Mean nearest-neighbour distance and surface energy of films with (001) faces that contain indium

The table lists the mean nearest-neighbour distance and surface energy of 12 films with (001) faces that contain indium, calculated with PET-OMat-S in UPET.

| crystal | crystal structure | film | mean nearest-neighbour distance (Å) | surface energy (J/m²) |
|---|---|---|---|---|
| AlGaInN3(001) | P2_1 | 4.9 Å | 1.88 | 1.9 |
| ScInO3(001) | C2/m | 13.3 Å | 2.10 | 0.7 |
| ScInN2(001) | I4_1/amd | 6.8 Å | 2.22 | 0.9 |
| In2B(001) | Pnnm | 7.6 Å | 2.30 | 0.6 |
| InN(001) | rock salt | 13.9 Å | 2.34 | 0.7 |
| In2Ni3Sb2(001) | C2/m | 5.1 Å | 2.54 | 0.8 |
| In2AsP(001) | P2_13 | 3.7 Å | 2.56 | 0.3 |
| Ta4InTe4Se4(001) | F-43m | 16.8 Å | 2.63 | 0.2 |
| InP(001) | rock salt | 16.4 Å | 2.70 | 0.3 |
| Na2InCuP2(001) | P-4m2 | 7.1 Å | 2.76 | 0.2 |
| InSb(001) | Pa-3 | 7.9 Å | 2.84 | 0.3 |
| In(001) | I4/mmm | 6.8 Å | 3.33 | 0.3 |

Where the surface energy is higher, the mean nearest-neighbour distance is mostly smaller. Compare InSb(001) with Ta4InTe4Se4(001): surface energy 0.3 J/m² against 0.2 J/m², mean nearest-neighbour distance 2.84 Å against 2.63 Å. The surface energy of InSb(001) is higher, yet its mean nearest-neighbour distance is larger.